We calculated the lattice parameter b, volume per atom and formation energy of 8 crystals of space group P2/m that contain sulfur. The method was MACE-MPA-0+D3(BJ), and the program was MACE.

```
crystal,b (Å),volume per atom (Å³),formation energy (eV/atom)
TiPtS4,3.4841,18.82,-0.83
ZrSn3S8,3.6511,22.18,-0.80
PtSnSe2S2,3.7172,21.98,-0.46
ZrHf3S8,3.6062,21.68,-1.69
ZrPtS4,3.6251,20.29,-0.92
Bi4Te4SeS,4.2545,31.50,-0.34
HfPtS4,3.5925,19.93,-0.97
W2SeS3,3.1782,18.44,-0.86
```

The volume per atom of Bi4Te4SeS is the largest in this set, at 31.50 Å³. At the other end, W2SeS3 has a volume per atom of 18.44 Å³. Crystals with a larger volume per atom tend to have a larger lattice parameter b. The trend is not strict. The trend does not hold for ZrSn3S8 and PtSnSe2S2. ZrSn3S8 has a larger volume per atom than PtSnSe2S2 (22.18 Å³ and 21.98 Å³). Its lattice parameter b of 3.6511 Å is still smaller than the 3.7172 Å of PtSnSe2S2. Along TiPtS4 18.82 Å³, ZrPtS4 20.29 Å³, HfPtS4 19.93 Å³, the volume per atom goes up at some steps and down at others. Only one element changes, moving down a single group.